Here are 18 films that contain sulfur with their surface energy, mean nearest-neighbour distance, band gap and ionisation energy. These values come from PBEsol calculations run in VASP.

```
crystal	crystal structure	film	surface energy (J/m²)	mean nearest-neighbour distance (Å)	band gap (eV)	ionisation energy (eV)
In2TeS(100)	Pmn2_1	6.3 Å	0.502	2.601	0.20	4.974
Mg3ZnS4(11-20)	R-3m	5.5 Å	1.069	2.474	0.36	4.605
Na2CdSnS4(001)	I-42m	6.6 Å	0.668	2.529	0.66	6.448
GeSnS2(010)	Cm	7.7 Å	0.243	2.498	0.82	4.675
Ba2ZrS4(100)	I4/mmm	7.4 Å	0.544	2.657	0.92	4.343
Pb2SeS(100)	P4/nmm	8.6 Å	0.333	2.786	1.02	4.563
SrSnS3(010)	Pnma	7.7 Å	0.580	2.515	1.08	5.498
MgHg2Te2S(11-20)	P3m1	6.7 Å	0.238	2.596	1.09	5.349
CdPbSeS(11-20)	R3m	8.1 Å	0.382	2.602	1.22	4.896
Zn6TeSe3S2(100)	C2	11.9 Å	0.460	2.353	1.63	5.482
ScAgS2(11-20)	R3m	7.4 Å	0.571	2.430	1.63	5.665
CdS(11-20)	wurtzite	12.4 Å	0.392	2.485	1.64	6.072
MgS2(11-20)	R-3m	3.9 Å	0.529	2.201	1.72	5.625
Cd5SeS4(100)	Imm2	4.2 Å	0.341	2.462	2.05	5.915
Ag2S(100)	Cmcm	4.7 Å	0.323	2.355	2.06	5.594
Ag3PS4(100)	Pmn2_1	7.5 Å	0.304	2.192	2.10	5.719
Na4SeS(101)	P4/mmm	11.5 Å	0.255	2.830	2.20	4.022
ZnS(11-20)	wurtzite	3.8 Å	0.403	2.238	3.16	6.298
```

In this set, Na4SeS(101) has the largest mean nearest-neighbour distance, 2.830 Å, and Ag3PS4(100) the smallest, 2.192 Å. As a rough rule, crystals with a higher ionisation energy here tend to have a smaller mean nearest-neighbour distance, though not in every case. Compare Na2CdSnS4(001) with Zn6TeSe3S2(100). Although Na2CdSnS4(001) has the higher ionisation energy, 6.448 eV against 5.482 eV, its mean nearest-neighbour distance of 2.529 Å is larger than that of Zn6TeSe3S2(100), 2.353 Å.